Calculations with PBEsol in VASP 6.6.1 give the Poisson's ratio, volume per atom, maximum zone-centre phonon frequency without LO shift and elastic constant C44 of the 7 crystals of space group Fm-3m listed here.

| crystal | Poisson's ratio | volume per atom (Å³) | max. phonon at Γ, no LO shift (cm⁻¹) | C44 (GPa) |
|---|---|---|---|---|
| Ca2RuH6 | 0.21 | 10.04 | 1825.44 | 39.74 |
| Mg2Sc6N | 0.24 | 20.60 | 415.42 | 61.08 |
| Cs2SnF6 | 0.33 | 21.02 | 538.22 | 5.70 |
| Cs2SnI6 | 0.30 | 42.87 | 157.02 | 7.75 |
| Cs2SnBr6 | 0.27 | 35.06 | 205.87 | 7.72 |
| Cs2SnCl6 | 0.27 | 30.82 | 292.38 | 7.40 |
| Cs2ScAgF6 | 0.37 | 17.73 | 502.09 | 14.48 |

Crystals with a higher maximum zone-centre phonon frequency without LO shift tend to have a smaller volume per atom. One counterexample is Cs2SnF6, whose maximum zone-centre phonon frequency without LO shift of 538.22 cm⁻¹ is higher than that of Mg2Sc6N (415.42 cm⁻¹), although its volume per atom, 21.02 Å³, is larger than the 20.60 Å³ of Mg2Sc6N. A mean maximum zone-centre phonon frequency without LO shift of 298.37 cm⁻¹ is found for the 4 crystals that contain tin, against 914.32 cm⁻¹ for all other entries. Among these crystals, the maximum zone-centre phonon frequency without LO shift is highest for Ca2RuH6 and lowest for Cs2SnI6, at 1825.44 cm⁻¹ and 157.02 cm⁻¹ respectively.